**Crystals of three elements: density, mean nearest-neighbour distance, formation energy and band gap**

For 14 crystals of three elements I have put together the density, mean nearest-neighbour distance, formation energy and band gap below. None of these numbers are measured. They come from LDA calculations run in CP2K 2026.2.

| crystal | structure | density (g/cm³) | mean nearest-neighbour distance (Å) | formation energy (eV/atom) | band gap (eV) |
|---|---|---|---|---|---|
| Al2AsP | P2_1/m | 3.0 | 2.3551 | -0.2758 | 0.340 |
| Al3InP4 | P-43m | 3.1 | 2.3772 | -0.5260 | 1.654 |
| KLaS2 | R-3m | 3.7 | 2.9442 | -2.0376 | 2.236 |
| Si4GeC3 | P-43m | 3.7 | 1.9735 | 0.2100 | 0.000 |
| YH3O3 | P6_3/m | 4.1 | 1.1766 | -2.3000 | 3.965 |
| MgZnF4 | I4_1md | 4.2 | 1.9782 | -3.0597 | 4.437 |
| TiMoS4 | Pm | 4.5 | 2.3787 | -1.1948 | 0.000 |
| SiPbP2 | R3m | 4.9 | 2.3193 | 0.0513 | 0.291 |
| TiGeO4 | Pmn2_1 | 5.3 | 1.8834 | -2.6913 | 1.604 |
| Cd5HgS6 | P3m1 | 5.4 | 2.5134 | -0.6004 | 0.477 |
| Ga4Sb3As | R3m | 5.6 | 2.5501 | -0.1677 | 0.000 |
| SbAsSe3 | Pnma | 5.9 | 2.5754 | -0.1484 | 0.214 |
| MgAgAs | half-Heusler | 5.9 | 2.6705 | -0.2299 | 0.000 |
| GeBi4Te7 | P-3m1 | 7.8 | 3.0430 | -0.1813 | 0.306 |

As a rough guide, the crystals whose formation energy is higher are mostly the ones whose band gap is smaller. An example that does not fit is GeBi4Te7, whose formation energy of -0.1813 eV/atom is higher than the -1.1948 eV/atom of TiMoS4, while its band gap, at 0.306 eV, is larger than the 0.000 eV of TiMoS4. A further case is SiPbP2 compared with MgAgAs. Its formation energy is higher, 0.0513 eV/atom rather than -0.2299 eV/atom, while its band gap is larger, 0.291 eV rather than 0.000 eV.